## Density, density of states near the Fermi level and lattice parameter a across crystals of space group I4mm that contain carbon, computed values

Each of the 11 crystals of space group I4mm that contain carbon in the table was calculated with PBEsol in GPAW, and the columns give the density, density of states near the Fermi level and lattice parameter a that came out.

| crystal | density (g/cm³) | DOS within 0.2 eV of the Fermi level (states/eV per atom) | a (Å) |
|---|---|---|---|
| TiTaWC3 | 11.951 | 0.3 | 3.0846 |
| TiTaNbC3 | 9.284 | 0.3 | 3.1154 |
| CaCO | 2.857 | 0.5 | 3.6157 |
| TiTaVC3 | 8.745 | 0.4 | 3.0515 |
| Ti2NbCN2 | 6.369 | 0.3 | 3.0363 |
| Zr2NbCN2 | 7.540 | 0.3 | 3.1974 |
| ZrTi2CN2 | 5.999 | 0.3 | 3.0850 |
| Hf2NbCN2 | 11.908 | 0.3 | 3.1773 |
| ZrHf2CN2 | 11.412 | 0.2 | 3.2164 |
| TaNb2CN2 | 10.552 | 0.5 | 3.1087 |
| MoSiC | 6.599 | 0.4 | 2.8776 |

In this table the density of states near the Fermi level and the lattice parameter a show no clear relation to each other. The series Ti2NbCN2 3.0363 Å, Zr2NbCN2 3.1974 Å, Hf2NbCN2 3.1773 Å replaces one element by the one below it in its group, yet the lattice parameter a goes up at some steps and down at others. The lattice parameter a spans the range from 2.8776 Å for MoSiC to 3.6157 Å for CaCO.

Whether a given crystal can be made is outside what these calculations reveal, and a few of those listed exist only on paper.